The densities of states near the Fermi level shown here for 6 crystals of space group P-6m2 were not measured but calculated, with LDA (VWN) as implemented in FLEUR. Before these calculations, the structures were relaxed with PBEsol. The mean atomic mass required no calculation of the crystal and was obtained from the formula alone.

```
crystal    mean atomic mass (u)  DOS within 0.2 eV of the Fermi level (states/eV per atom)
NiAgIr6                  164.99                                                        2.0
CoNi4Pd5                  82.58                                                        1.7
NiAgRu6                   96.62                                                        1.5
NbCo6W                    78.79                                                        1.0
Ga2Cu3Ag3                 81.71                                                        0.3
Rb4PCl                    68.05                                                        0.1
```

Among these crystals, Rb4PCl had the lowest density of states near the Fermi level (0.1 states/eV per atom) and NiAgIr6 the highest (2.0 states/eV per atom). In most cases, a higher mean atomic mass was accompanied by a higher density of states near the Fermi level. This did not hold for NiAgRu6 and CoNi4Pd5. The mean atomic mass of NiAgRu6, 96.62 u, exceeded that of CoNi4Pd5, 82.58 u, but the density of states near the Fermi level of NiAgRu6 was lower, at 1.5 states/eV per atom against 1.7 states/eV per atom.